## Crystals of space group I4/m that contain nitrogen, mean nearest-neighbour distance, lattice parameter c and Poisson's ratio

Below are mean nearest-neighbour distance, lattice parameter c and Poisson's ratio of 10 crystals of space group I4/m that contain nitrogen, calculated with MACE-MPA-0 using MACE 0.3.16.

```
crystal,mean nearest-neighbour distance (Å),c (Å),Poisson's ratio
YSc4N5,2.23,4.617,0.175
Sc4InN5,2.21,4.548,0.198
Ti5CN4,2.11,4.246,0.210
Sc4AlN5,2.17,4.458,0.215
Sc4GaN5,2.21,4.484,0.225
Hf5CN4,2.25,4.540,0.265
ZrTi4N5,2.10,4.342,0.265
ScHf4N5,2.26,4.524,0.266
ZrHf4N5,2.24,4.550,0.299
Hf4CrN5,2.20,4.494,0.302
```

Sorting by the Poisson's ratio does not sort the mean nearest-neighbour distance in any clear way.